Using mTASK in VASP 6.6.1, we computed the minimum direct gaps of 14 crystals of four elements. The table summarizes what came out. The structures used here were first relaxed with r2SCAN. The tabulated values were then calculated on those fixed structures. The mean atomic mass in the table is not a calculated result. It follows directly from the formula.

```
crystal     structure  mean atomic mass (u)  minimum direct gap (eV)
Si2GeSnO8          Pm                 31.29                    4.178
Al2BAsP2        I-4m2                 33.61                    1.674
SrCaZr2O6      P4/mmm                 40.61                    4.962
Al2GaAsP2       I-4m2                 43.43                    2.779
Sc2GaIn2N5        R3m                 45.93                    2.784
SrCaSn2O6      P4/mmm                 46.11                    3.151
Sc2In2P3F3         C2                 46.95                    1.605
AlAg2BS4          I-4                 47.72                    3.790
Ca2CdSe2F2      P-4m2                 55.50                    3.823
LiZrAlPd        F-43m                 57.89                    1.765
CuAgSb2O4      Pmn2_1                 59.87                    0.389
CuAgSb2S4      Pmn2_1                 67.90                    1.384
AlGa2Sb2P        P3m1                 73.49                    1.567
CuAgSb2Se4     Pmn2_1                 91.35                    1.109
```

The largest minimum direct gap in the table belongs to SrCaZr2O6, and the smallest minimum direct gap belongs to CuAgSb2O4. In most rows, a higher mean atomic mass is paired with a smaller minimum direct gap. Treat this as a tendency, not a rule. Ca2CdSe2F2 and Al2BAsP2 go against this tendency. The mean atomic mass of Ca2CdSe2F2 (55.50 u) is higher than that of Al2BAsP2 (33.61 u), yet its minimum direct gap (3.823 eV) is larger than the minimum direct gap of Al2BAsP2 (1.674 eV). AlAg2BS4 and Al2GaAsP2 are a further exception. The mean atomic mass is higher for AlAg2BS4 (47.72 u) than for Al2GaAsP2 (43.43 u), but the minimum direct gap does not follow, since 3.790 eV for AlAg2BS4 is larger than 2.779 eV for Al2GaAsP2. The mean minimum direct gap is 0.961 eV among the 3 crystals that contain copper and 2.916 eV among those that do not. Do not expect a simple group trend in CuAgSb2O4 0.389 eV, CuAgSb2S4 1.384 eV, CuAgSb2Se4 1.109 eV. The minimum direct gap does not move consistently in one direction as the element changes.